Computed density and effective electron mass of crystals that contain selenium

Below are revPBE+D3(BJ) values of density and effective electron mass for 9 crystals that contain selenium, obtained with GPAW.

\begin{tabular}{lrr}
\hline
crystal & density (g/cm³) & electron mass (mₑ) \\
\hline
GaInSe2 (R3m) & 5.5 & 0.1 \\
In2SeS (P-6m2) & 5.2 & 0.1 \\
Cd4SeS3 (P-43m) & 5.1 & 0.1 \\
In4SeS3 (P3m1) & 5.0 & 0.1 \\
Zn4SeS3 (P-43m) & 4.6 & 0.2 \\
Be4SeS3 (P-43m) & 3.0 & 0.3 \\
Al4SeS3 (P3m1) & 2.7 & 0.5 \\
Al4Se3S (P3m1) & 3.4 & 0.8 \\
Al2SeS (P-6m2) & 3.1 & 0.8 \\
\hline
\end{tabular}

Density and effective electron mass tend to move in opposite directions across the table. The trend does not hold for Al4Se3S and Be4SeS3: with a higher density (3.4 g/cm³ against 3.0 g/cm³), Al4Se3S has a larger effective electron mass (0.8 mₑ against 0.3 mₑ).

The density ranges from 2.7 g/cm³ for Al4SeS3 to 5.5 g/cm³ for GaInSe2. Averaged over the 3 crystals that contain aluminium, the density is 3.1 g/cm³. The remaining crystals average 4.7 g/cm³.